## Volume per atom and density for a set of crystals that contain gold

The following table gathers 17 crystals that contain gold, together with their volume per atom and density as calculated at the LDA level in SIESTA. Only the mean atomic mass stands apart here, as it is obtained from the formula and not from the calculations.

| crystal | structure | mean atomic mass (u) | volume per atom (Å³) | density (g/cm³) |
|---|---|---|---|---|
| Ga2Au2TeS3 | C2 | 94.6 | 22.18 | 7.085 |
| CrAuS2 | R-3m | 78.3 | 17.39 | 7.474 |
| Ca2Au2Pb | P4/mbm | 136.3 | 23.47 | 9.639 |
| BaGa3Au2 | P-3m1 | 123.4 | 21.17 | 9.678 |
| Al5CuAu4 | P-6m2 | 98.6 | 15.60 | 10.500 |
| Ni2AgAuPd2Sn2 | P3m1 | 109.1 | 17.20 | 10.527 |
| InAu2Sn2Pb | R3m | 158.9 | 24.65 | 10.704 |
| MgScAu2 | Heusler | 115.8 | 17.47 | 11.007 |
| CuAu3Sn4 | P2/m | 141.2 | 20.94 | 11.192 |
| InAg5AuSn | I2_12_12_1 | 121.2 | 17.55 | 11.469 |
| AlCuAu2 | I-4m2 | 121.1 | 14.64 | 13.736 |
| ZnAu2 | cubic Laves | 153.1 | 17.75 | 14.326 |
| LiAu3 | Cu3Au type | 149.5 | 15.44 | 16.070 |
| ZnAu3 | Cu3Au type | 164.1 | 15.97 | 17.057 |
| CdAu3 | Cu3Au type | 175.8 | 16.95 | 17.228 |
| AgAu3 | Cu3Au type | 174.7 | 16.61 | 17.464 |
| CuAu3 | Cu3Au type | 163.6 | 15.36 | 17.688 |

Crystals with a higher mean atomic mass tend to have a higher density as well. Contrary to this tendency, Ca2Au2Pb has a higher mean atomic mass than MgScAu2 (136.3 u against 115.8 u), while its density is lower (9.639 g/cm³ against 11.007 g/cm³). The lower density of Ca2Au2Pb comes from how much room its atoms occupy, not from their mass: they are in fact heavier than those of MgScAu2, but the volume per atom of 23.47 Å³ exceeds the 17.47 Å³ of MgScAu2 by enough to reverse the order. Of all the crystals here, CuAu3 has the highest density (17.688 g/cm³), while Ga2Au2TeS3 has the lowest (7.085 g/cm³).